Results for crystals that contain tellurium: elastic constant C44 and band gap

Listed are 13 crystals that contain tellurium with their elastic constant C44 and band gap, as calculated in VASP 6.6.1 with PBEsol.

```json
[
  {"crystal": "NaGaTe2", "structure": "I-42d", "C44 (GPa)": 10.47, "band gap (eV)": 1.422},
  {"crystal": "KLiTe", "structure": "P6_3/mmc", "C44 (GPa)": 13.99, "band gap (eV)": 2.368},
  {"crystal": "HgTe", "structure": "rock salt", "C44 (GPa)": 15.79, "band gap (eV)": 0.000},
  {"crystal": "NaLaTe2", "structure": "R-3m", "C44 (GPa)": 16.11, "band gap (eV)": 1.385},
  {"crystal": "Sn4Te3Se", "structure": "P4/mmm", "C44 (GPa)": 16.33, "band gap (eV)": 0.000},
  {"crystal": "NaBiTeSe", "structure": "R3m", "C44 (GPa)": 19.00, "band gap (eV)": 1.127},
  {"crystal": "In4GeBi2Te", "structure": "I-42m", "C44 (GPa)": 21.09, "band gap (eV)": 0.000},
  {"crystal": "Ag2HgSiTe4", "structure": "I-42m", "C44 (GPa)": 21.50, "band gap (eV)": 0.000},
  {"crystal": "Cd2TeS", "structure": "I-42d", "C44 (GPa)": 22.97, "band gap (eV)": 0.673},
  {"crystal": "GaAgTe2", "structure": "I-42d", "C44 (GPa)": 24.37, "band gap (eV)": 0.269},
  {"crystal": "Zn3CdTe4", "structure": "P-43m", "C44 (GPa)": 27.60, "band gap (eV)": 1.005},
  {"crystal": "BaTeS2", "structure": "P-42_1m", "C44 (GPa)": 34.72, "band gap (eV)": 1.277},
  {"crystal": "Zn4TeSe2S", "structure": "P-42m", "C44 (GPa)": 38.82, "band gap (eV)": 0.999}
]
```

The elastic constant C44 and the band gap did not follow each other in any clear way here.